### Films that contain germanium: electron affinity and band gap

The electron affinity and band gap shown below were computed for 7 films that contain germanium using RPBE in VASP 6.6.1. Structural relaxation had been carried out beforehand with PBE, and these structures were used without change.

```
crystal        crystal structure              film  electron affinity (eV)  band gap (eV)
GeSn2C(11-20)                R3m             6.0 Å                    4.07           0.19
SiGe2C3(010)                  Cm             9.6 Å                    4.34           0.17
Ge3Sn(11-20)                 R3m  12.7 Å, H-capped                    4.05           0.27
Si5Ge(100)                 I-4m2   7.8 Å, H-capped                    3.41           1.27
Si3GeSn2(100)               Imm2   8.3 Å, H-capped                    3.62           0.81
SiGe(110)            zinc blende   9.9 Å, H-capped                    3.33           1.19
GeTe(11-20)                  R3m            12.7 Å                    3.97           0.68
```

A larger band gap generally goes along with a smaller electron affinity in this set. An example of an exception is provided by Si5Ge(100) and SiGe(110). The band gap is larger for Si5Ge(100) (1.27 eV) than for SiGe(110) (1.19 eV), but the electron affinity is larger for Si5Ge(100), at 3.41 eV against 3.33 eV. Among these crystals, SiGe2C3(010) has the largest electron affinity, at 4.34 eV, while SiGe(110) has the smallest, at 3.33 eV. The mean electron affinity is 3.67 eV among the 4 crystals that contain silicon and 4.03 eV among the remaining ones.